**Band gap and electron affinity of single layers**

The band gap and electron affinity of 13 single layers were calculated with PBEsol+D3 in SIESTA 5.4.2 and are listed below.

<table>
<tr><th>crystal</th><th>band gap (eV)</th><th>electron affinity (eV)</th></tr>
<tr><td>SnSe2</td><td>0.78</td><td>5.3</td></tr>
<tr><td>ZnGeBr6</td><td>1.31</td><td>5.5</td></tr>
<tr><td>SnS2</td><td>1.45</td><td>5.2</td></tr>
<tr><td>CuCl</td><td>1.63</td><td>3.8</td></tr>
<tr><td>GeP</td><td>1.66</td><td>3.9</td></tr>
<tr><td>As2S3</td><td>1.79</td><td>3.7</td></tr>
<tr><td>CuBr</td><td>1.96</td><td>3.2</td></tr>
<tr><td>LiIO4</td><td>2.13</td><td>6.3</td></tr>
<tr><td>CuI</td><td>2.49</td><td>2.0</td></tr>
<tr><td>MgPb3I8</td><td>2.75</td><td>3.4</td></tr>
<tr><td>MgH2O2</td><td>4.02</td><td>0.5</td></tr>
<tr><td>CdCl2</td><td>4.21</td><td>3.7</td></tr>
<tr><td>MgCdCl4</td><td>4.41</td><td>3.5</td></tr>
</table>

Electron affinity and band gap mostly run opposite: a larger electron affinity usually means a smaller band gap. This does not hold for LiIO4 and CuCl. The electron affinity of LiIO4, 6.3 eV, exceeds the 3.8 eV of CuCl, but the band gap of LiIO4 is larger: 2.13 eV against 1.63 eV.